This table holds calculated densities of states near the Fermi level for 12 crystals that contain nickel. The calculations used vdW-DF-cx and were run in SIESTA. I took the structures from an earlier relaxation with PBEsol. I did not calculate the mean atomic mass. It comes directly from the chemical formula.

| crystal | structure | mean atomic mass (u) | DOS within 0.2 eV of the Fermi level (states/eV per atom) |
|---|---|---|---|
| Zn2NiPt | Pmmm | 96 | 0.252 |
| TaNi3 | Pmmn | 89 | 0.611 |
| AlNiCuIr | P4mm | 85 | 0.688 |
| Ni2RhMo | P3m1 | 79 | 1.288 |
| HfCoNiSi2 | I-4m2 | 70 | 0.749 |
| Co2NiRh | P3m1 | 70 | 1.176 |
| NiIr2Si6 | I4/mmm | 68 | 0.266 |
| Ni5Pd | P2/m | 67 | 1.653 |
| Mn2Fe2Ni | I4mm | 56 | 1.546 |
| CoNi2Si6 | Immm | 38 | 0.147 |
| Al2Ni | Immm | 38 | 0.272 |
| TiNiSi4 | R-3m | 36 | 0.343 |

In this set, Ni5Pd has the highest density of states near the Fermi level and CoNi2Si6 the lowest density of states near the Fermi level, with values of 1.653 states/eV per atom and 0.147 states/eV per atom. Knowing the density of states near the Fermi level of a crystal in this set says little about its mean atomic mass.